Crystals of space group P3m1 and their formation energy and mean nearest-neighbour distance

I ran SevenNet-0 calculations in SevenNet 0.13.0 for 13 crystals of space group P3m1. The table gives their formation energy and mean nearest-neighbour distance.

```
crystal,formation energy (eV/atom),mean nearest-neighbour distance (Å)
CdHg3S4,-0.255,2.59
ZnCdSe2,-0.653,2.54
Mg3Se2S,-1.300,2.53
Fe2Co5Pt3,0.110,2.50
Mn3Cu3Sb2P,0.107,2.50
Zn3BeS4,-0.832,2.27
AlInSbN,-0.012,2.14
MgHfN2,-1.404,2.08
LaAlO3,-2.814,2.03
ZrSi5C6,-0.198,1.91
Si3GeC4,0.111,1.82
AlBAsN,-0.543,1.78
CaCdH2Cl2O2,-1.677,1.77
```

Knowing the mean nearest-neighbour distance of a crystal here tells you little about its formation energy.